### Table of band gap and surface energy for films with (100) faces

Here is what I got for 7 films with (100) faces. The table lists their band gap and surface energy, all calculated with PBEsol in VASP.

```
crystal        crystal structure    film  band gap (eV)  surface energy (J/m²)
ZrFe2Si2(100)             I4/mmm   3.8 Å           0.00                   2.59
WMoSi4(100)                 C2/m   4.0 Å           0.00                   2.50
CrP2(100)                   C2/m  14.1 Å           0.00                   1.72
YAlO3(100)                  Pnma   5.3 Å           3.28                   1.53
Al2AsP(100)               Pmn2_1   9.8 Å           1.63                   0.80
GePbSeS(100)              Pmn2_1  10.2 Å           0.50                   0.38
CsCSN(100)                  Pnma  15.9 Å           4.27                   0.11
```

As a rough trend, the entries with a higher surface energy have a smaller band gap. I'd point to YAlO3(100) and GePbSeS(100) as one exception. The surface energy is 1.53 J/m² for YAlO3(100) and 0.38 J/m² for GePbSeS(100), while the band gap is 3.28 eV for YAlO3(100) and 0.50 eV for GePbSeS(100), so the band gap of YAlO3(100) is larger despite its higher surface energy.